## Crystals that contain copper: mean nearest-neighbour distance, minimum optical phonon frequency and maximum zone-centre phonon frequency without LO shift

The table below lists the mean nearest-neighbour distance, minimum optical phonon frequency and maximum zone-centre phonon frequency without LO shift of 8 crystals that contain copper. All values were calculated with PBE+D3(BJ) in CP2K.

| crystal | structure | mean nearest-neighbour distance (Å) | min. optical phonon at Γ (cm⁻¹) | max. phonon at Γ, no LO shift (cm⁻¹) |
|---|---|---|---|---|
| GaCuI4 | P2/m | 2.827 | −126.5 | 153 |
| ZnAlCuBi2 | Pmmm | 2.724 | −112.6 | 241 |
| CuBiO3 | R-3c | 1.968 | −66.3 | 492 |
| CuSn4 | Ccce | 2.788 | −62.3 | 153 |
| GaCuCl4 | P2/m | 2.404 | −27.8 | 285 |
| GaInCu2O4 | P-3m1 | 1.925 | 24.5 | 708 |
| CuAuSn8 | C222 | 2.818 | 31.9 | 176 |
| InCuO2 | P6_3/mmc | 1.940 | 33.0 | 695 |

A tendency was apparent for the maximum zone-centre phonon frequency without LO shift to be lower in crystals whose mean nearest-neighbour distance was larger. A comparison of CuAuSn8 and CuSn4 gave a contrary result: CuAuSn8 had a larger mean nearest-neighbour distance (2.818 Å, against 2.788 Å for CuSn4), but its maximum zone-centre phonon frequency without LO shift was higher (176 cm⁻¹, against 153 cm⁻¹). The mean nearest-neighbour distance was largest for GaCuI4, at 2.827 Å, and smallest for GaInCu2O4, at 1.925 Å.

Negative entries in the phonon frequency table represented imaginary frequencies. Their presence showed that the structure was unstable in this form.